Computed values of formation energy, density of states near the Fermi level, lattice parameter a and lattice parameter b, crystals of space group C2/m that contain platinum

We ran LDA calculations in Quantum ESPRESSO for 7 crystals of space group C2/m that contain platinum. The table gives the resulting formation energy, density of states near the Fermi level, lattice parameter a and lattice parameter b for each of them.

```
crystal,formation energy (eV/atom),DOS within 0.2 eV of the Fermi level (states/eV per atom),a (Å),b (Å)
Co2PdPtO4,-1.1671,0.164,11.810,2.78
Hf4ZnPt,-0.4854,0.620,11.223,3.21
Zr4ZnPt,-0.4644,0.700,11.140,3.30
Nb4ZnPt,-0.1059,0.867,9.651,3.68
Ti4ZnPt,-0.4517,0.872,10.123,3.09
Sc4ZnPt,-0.5212,1.454,11.610,3.23
Ni6Pt,-0.0002,1.617,10.609,2.53
```

Co2PdPtO4 has the largest lattice parameter a of all entries (11.810 Å), while Nb4ZnPt has the smallest (9.651 Å). Crystals with a larger lattice parameter a mostly have a lower formation energy.

An exception: Ni6Pt has a lattice parameter a of 10.609 Å and Nb4ZnPt one of 9.651 Å, so the lattice parameter a of Ni6Pt is larger. Even so, the formation energy of Ni6Pt (−0.0002 eV/atom) is higher than that of Nb4ZnPt (−0.1059 eV/atom). The lattice parameter a increases step by step through the series Ti4ZnPt 10.123 Å, Zr4ZnPt 11.140 Å, Hf4ZnPt 11.223 Å.